For 14 point defects in crystals that contain zinc, the outward shift of the neighbours and defect formation energy come from calculations with PBEsol in VASP 6.6.1. The table collects them.

```json
[
  {"crystal": "Ti3Zn2O8", "crystal structure": "R-3m", "defect": "Zn-on-Ti antisite, cell of 26 atoms", "mean outward shift of neighbours (Å)": 0.077, "defect formation energy (eV)": 8.31},
  {"crystal": "ZnHgO2", "crystal structure": "R3m", "defect": "Hg vacancy, cell of 27 atoms", "mean outward shift of neighbours (Å)": -0.006, "defect formation energy (eV)": 2.72},
  {"crystal": "Mg5ZnO6", "crystal structure": "Cmmm", "defect": "Mg vacancy (site 3 of 3), cell of 23 atoms", "mean outward shift of neighbours (Å)": 0.111, "defect formation energy (eV)": 7.95},
  {"crystal": "ZnCd2Te2S", "crystal structure": "P3m1", "defect": "Te-on-Cd antisite (next to 3 S and 1 Te), cell of 24 atoms", "mean outward shift of neighbours (Å)": 0.130, "defect formation energy (eV)": 2.64},
  {"crystal": "HgZnTe2", "crystal structure": "P3m1", "defect": "Te-on-Hg antisite, cell of 36 atoms", "mean outward shift of neighbours (Å)": 0.117, "defect formation energy (eV)": 1.66},
  {"crystal": "ZnCu6Ge", "crystal structure": "P-6m2", "defect": "Cu vacancy (site 2 of 2), cell of 23 atoms", "mean outward shift of neighbours (Å)": -0.029, "defect formation energy (eV)": 0.74},
  {"crystal": "InGaZnO4", "crystal structure": "R3m", "defect": "O vacancy (next to 3 Ga), cell of 27 atoms", "mean outward shift of neighbours (Å)": -0.093, "defect formation energy (eV)": 4.31},
  {"crystal": "ZnTe", "crystal structure": "zinc blende", "defect": "Te vacancy, cell of 31 atoms", "mean outward shift of neighbours (Å)": -0.127, "defect formation energy (eV)": 3.15},
  {"crystal": "CdZnS2", "crystal structure": "R3m", "defect": "S vacancy (next to 1 Cd and 3 Zn), cell of 27 atoms", "mean outward shift of neighbours (Å)": -0.123, "defect formation energy (eV)": 3.28},
  {"crystal": "MgZn2Te3", "crystal structure": "P-4m2", "defect": "Te vacancy (site 1 of 4), cell of 23 atoms", "mean outward shift of neighbours (Å)": -0.279, "defect formation energy (eV)": 2.85},
  {"crystal": "MgZn2O3", "crystal structure": "Cm", "defect": "Mg vacancy (site 1 of 2), cell of 35 atoms", "mean outward shift of neighbours (Å)": 0.213, "defect formation energy (eV)": 8.24},
  {"crystal": "Zn3Te2S", "crystal structure": "P3m1", "defect": "Te vacancy (site 3 of 4), cell of 35 atoms", "mean outward shift of neighbours (Å)": -0.404, "defect formation energy (eV)": 2.75},
  {"crystal": "MgZnO2", "crystal structure": "R-3m", "defect": "Zn vacancy, cell of 31 atoms", "mean outward shift of neighbours (Å)": 0.101, "defect formation energy (eV)": 4.82},
  {"crystal": "Zn4SiGeO8", "crystal structure": "I-4", "defect": "Ge-on-Zn antisite, cell of 28 atoms", "mean outward shift of neighbours (Å)": 0.117, "defect formation energy (eV)": 1.86}
]
```

At the top of the range in defect formation energy is the Zn-on-Ti antisite in Ti3Zn2O8, with 8.31 eV. At the bottom is the Cu vacancy in ZnCu6Ge, with 0.74 eV. Here the outward shift of the neighbours and the defect formation energy seem unrelated. Neither tracks the other in a clear way. The mean defect formation energy is 5.46 eV for the 7 crystals that contain oxygen, and 2.44 eV for the others. All defects here are neutral. The energies refer to exchange of atoms with the pure elements.